The mean nearest-neighbour distance, transverse speed of sound and Young's modulus of crystals that contain phosphorus

Here are the mean nearest-neighbour distance, transverse speed of sound and Young's modulus I calculated for 7 crystals that contain phosphorus, using PET-MAD-S 1.6 as implemented in UPET.

```
crystal             mean nearest-neighbour distance (Å)  transverse speed of sound (km/s)  Young's modulus (GPa)
Al2In8Sb3AsP6 (Pm)                                 2.57                              2.35                  69.71
NbP (I4_1md)                                       2.54                              3.90                 245.99
Al3AsP2 (C222_1)                                   2.39                              3.98                 112.28
Zn2Si2SbAsP2 (P1)                                  2.34                              3.22                 110.86
ZnBeGeSnP4 (Ama2)                                  2.30                              3.42                 116.59
ZnBeGe2As2P2 (C2)                                  2.28                              3.32                 121.44
BaPH (R3m)                                         1.91                              2.38                  54.18
```

No crystal in the table has a mean nearest-neighbour distance above that of Al2In8Sb3AsP6, which is 2.57 Å, or below that of BaPH, which is 1.91 Å. Between the Young's modulus and the mean nearest-neighbour distance I can see no clear relation in this table.

These calculations do not settle whether each of these crystals can be made, and some of them exist only on paper.